A table of effective hole mass and Debye temperature for crystals that contain nitrogen

For 11 crystals that contain nitrogen, the effective hole mass and Debye temperature given below were calculated with PBEsol in ABINIT 10.8.3. The mean atomic mass is independent of the calculations, being determined by the formula. Not all of these crystals need be realizable, since calculations of this kind do not address synthesis, and some exist only on paper.

```json
[
  {"crystal": "AlGaB2N4 (Cm)", "hole mass (mₑ)": 0.692, "elastic Debye temperature (K)": 1001.40, "mean atomic mass (u)": 21.79},
  {"crystal": "ScAlGaN3 (P3m1)", "hole mass (mₑ)": 0.676, "elastic Debye temperature (K)": 810.59, "mean atomic mass (u)": 30.61},
  {"crystal": "Al2GaP2N (Cm)", "hole mass (mₑ)": 0.470, "elastic Debye temperature (K)": 549.73, "mean atomic mass (u)": 33.27},
  {"crystal": "YAlN2 (P3m1)", "hole mass (mₑ)": 1.868, "elastic Debye temperature (K)": 441.17, "mean atomic mass (u)": 35.98},
  {"crystal": "InBN2 (P-4m2)", "hole mass (mₑ)": 0.301, "elastic Debye temperature (K)": 649.95, "mean atomic mass (u)": 38.41},
  {"crystal": "AlGa2P2N (I-4m2)", "hole mass (mₑ)": 0.257, "elastic Debye temperature (K)": 486.28, "mean atomic mass (u)": 40.40},
  {"crystal": "YScN2 (P3m1)", "hole mass (mₑ)": 0.443, "elastic Debye temperature (K)": 457.81, "mean atomic mass (u)": 40.47},
  {"crystal": "ScAlIn2N4 (R-3m)", "hole mass (mₑ)": 0.576, "elastic Debye temperature (K)": 622.45, "mean atomic mass (u)": 44.70},
  {"crystal": "YGaN2 (P-4m2)", "hole mass (mₑ)": 1.374, "elastic Debye temperature (K)": 342.03, "mean atomic mass (u)": 46.66},
  {"crystal": "ScInN2 (P-4m2)", "hole mass (mₑ)": 1.110, "elastic Debye temperature (K)": 394.79, "mean atomic mass (u)": 46.95},
  {"crystal": "ScInN2 (P3m1)", "hole mass (mₑ)": 0.559, "elastic Debye temperature (K)": 382.71, "mean atomic mass (u)": 46.95}
]
```

At the top of the Debye temperature scale stands AlGaB2N4 with 1001.40 K, at the bottom YGaN2 with 342.03 K. Ordered by Debye temperature, the crystals fall roughly into the reverse order of mean atomic mass. One departure from this trend concerns ScAlIn2N4 and YAlN2. Although the Debye temperature of ScAlIn2N4 is higher (622.45 K versus 441.17 K), its mean atomic mass is higher (44.70 u versus 35.98 u). The same irregularity appears for InBN2 relative to Al2GaP2N: a higher Debye temperature of 649.95 K, compared with 549.73 K, goes with a higher mean atomic mass of 38.41 u, compared with 33.27 u. Averaged over the 6 crystals that contain aluminium, the Debye temperature is 651.94 K, against 445.46 K for the rest.